**Data: band gaps of crystals that contain chlorine**

Below are band gaps for 9 crystals that contain chlorine. The values were computed with SCAN, using VASP. All crystal structures come from a prior relaxation with r2SCAN+D3(BJ). Mean atomic mass is fixed by the formula and is not a calculated quantity.

```
crystal,structure,band gap (eV),mean atomic mass (u)
Hg3Sb2S2Cl8,C2/m,2.96,80
Sn2AsPCl2,Pm,1.75,69
ZnCdBr2Cl2,Cm,3.68,68
Cd2FeClO3,P4/nmm,0.00,52
NbNCl,Pmn2_1,0.00,47
Ca2FeClO3,P4/nmm,0.00,31
MnH4S2Cl2,C2/m,2.53,22
MnH4SCl2O,C2,2.92,20
MnH4Cl2O2,C2/m,2.93,18
```

The data show no clear dependence of band gap on mean atomic mass. Of the crystals listed, 3 contain sulfur. Their mean band gap is 2.80 eV, against 1.39 eV for the others. For Sn2AsPCl2 and ZnCdBr2Cl2, mean atomic mass is almost the same (69 u, 68 u), while band gap is clearly not (1.75 eV, 3.68 eV).